For this numerical experiment the minimum direct gap, ionisation energy and electron affinity of 7 films that contain silicon were calculated with PBE+D3, using VASP 6.6.1, and the results are collected in the following table. All calculations start from crystal structures that had been relaxed beforehand with PBE.

```
crystal,crystal structure,film,minimum direct gap (eV),ionisation energy (eV),electron affinity (eV)
MgSiO3(10-11),R-3,8.0 Å,3.11,5.5,2.4
SiC(10-10),P6_3mc,"10.7 Å, H-capped",2.57,5.0,2.4
Si3N4(0001),P6_3/m,7.3 Å,1.85,5.8,3.9
SiGeN2O(010),Cm,6.0 Å,1.79,6.5,4.8
ZnSiN2(11-20),R3m,9.3 Å,1.13,5.4,4.3
Si2GeN4(010),P2_1/m,7.5 Å,0.90,5.8,4.9
SiGeSn2(001),C2/m,"7.5 Å, H-capped",0.78,4.8,4.1
```

A general tendency emerges from the data, in that a smaller minimum direct gap is usually found in crystals with a larger electron affinity. Not all crystals follow the trend, as SiGeN2O(010) and SiGeSn2(001) show. The electron affinity is larger for SiGeN2O(010) (4.8 eV versus 4.1 eV), but the minimum direct gap of SiGeN2O(010), 1.79 eV, is larger than that of SiGeSn2(001), 0.78 eV. The calculated minimum direct gap reaches its largest value for MgSiO3(10-11), namely 3.11 eV, and its smallest for SiGeSn2(001), namely 0.78 eV.